The ionisation energy, surface energy and electron affinity of films with (11-20) faces, calculated

The table gives ionisation energy, surface energy and electron affinity for 14 films with (11-20) faces, calculated with PBE in the unnamed plane-wave code.

```
crystal             crystal structure    film  ionisation energy (eV)  surface energy (J/m²)  electron affinity (eV)
Al2O3(11-20)                     R-3c   7.2 Å                    6.92                  1.865                    3.72
MgO(11-20)                   wurtzite   8.3 Å                    5.57                  1.329                    2.57
InN(11-20)                   wurtzite   7.2 Å                    5.35                  1.239                    4.82
Al5As3P2(11-20)                   R3m   6.0 Å                    5.42                  0.815                    5.06
SiGe6C(11-20)                    P3m1   7.7 Å                    4.37                  0.660                    4.35
RbScO2(11-20)                P6_3/mmc   8.2 Å                    2.87                  0.626                    1.01
Al4SbAsP2(11-20)                  R3m  10.1 Å                    4.98                  0.625                    4.52
GaInAsP(11-20)                    R3m  10.4 Å                    5.07                  0.568                    4.08
CaClF(11-20)                 P6_3/mmc   3.9 Å                    8.06                  0.282                    2.64
ZnCdSe2(11-20)                    R3m  12.6 Å                    5.68                  0.241                    4.37
GeTe(11-20)                       R3m   8.5 Å                    4.77                  0.204                    4.07
Cd2TeSe(11-20)                   P3m1   6.8 Å                    5.61                  0.196                    3.96
NaHClF(11-20)                     R3m   4.1 Å                    7.47                  0.084                    2.17
CsKPtBr3Cl3(11-20)                R3m   7.5 Å                    6.61                  0.067                    4.70
```

In this set, the electron affinity does not follow the ionisation energy in any clear way. MgO(11-20) (5.57 eV) and ZnCdSe2(11-20) (5.68 eV) are close in ionisation energy, yet their electron affinity values, 2.57 eV and 4.37 eV, differ clearly. Mean electron affinity: 2.43 eV for the 3 crystals that contain oxygen, 4.07 eV for the rest. The electron affinity ranges from 1.01 eV for RbScO2(11-20) to 5.06 eV for Al5As3P2(11-20).